For 9 tungsten vacancies we have calculated the maximum shift of a host atom, outward shift of the neighbours and density of states near the Fermi level with PBEsol, and the runs were done in VASP. The results are tabulated below.

| crystal | crystal structure | defect | max. shift of a host atom (Å) | mean outward shift of neighbours (Å) | DOS within 0.4 eV of the Fermi level (states/eV per atom) |
|---|---|---|---|---|---|
| W3Mo | P2/m | W vacancy (site 2 of 2), cell of 31 atoms | 0.0 | -0.018 | 0.529 |
| W3Mo5 | C2/m | W vacancy (next to 5 Mo and 3 W), cell of 31 atoms | 0.0 | -0.017 | 0.585 |
| Ta2W2CN | P2/m | W vacancy, cell of 23 atoms | 0.1 | 0.014 | 0.402 |
| NbW4 | I4/mmm | W vacancy (next to 4 Nb and 4 W), cell of 24 atoms | 0.1 | -0.048 | 0.545 |
| TiW | CsCl type | W vacancy, cell of 31 atoms | 0.1 | -0.057 | 1.405 |
| TaWN2 | P-6m2 | W vacancy, cell of 35 atoms | 0.1 | 0.054 | 0.190 |
| W2As3 | C2/m | W vacancy (6-fold site), cell of 29 atoms | 0.1 | -0.056 | 0.408 |
| MgW | Cmmm | W vacancy, −1.5% biaxial strain in the (001) plane, cell of 35 atoms | 0.2 | -0.032 | 0.613 |
| TiWO4 | P-42_1m | W vacancy, cell of 23 atoms | 0.3 | 0.153 | 0.225 |

For outward shift of the neighbours, the extremes are the W vacancy in TiWO4 at 0.153 Å and the W vacancy in TiW at -0.057 Å, the former being the largest and the latter the smallest in the set. Taken across the table, the crystals with the larger outward shift of the neighbours mostly show the lower density of states near the Fermi level. Compare the W vacancy in W3Mo5 and the W vacancy in W2As3. Although the W vacancy in W3Mo5 has the larger outward shift of the neighbours (-0.017 Å, with -0.056 Å for the W vacancy in W2As3), its density of states near the Fermi level is higher, at 0.585 states/eV per atom against 0.408 states/eV per atom. With an outward shift of the neighbours of -0.057 Å, the W vacancy in TiW is very near the W vacancy in W2As3 at -0.056 Å. The density of states near the Fermi level is another matter: 1.405 states/eV per atom against 0.408 states/eV per atom.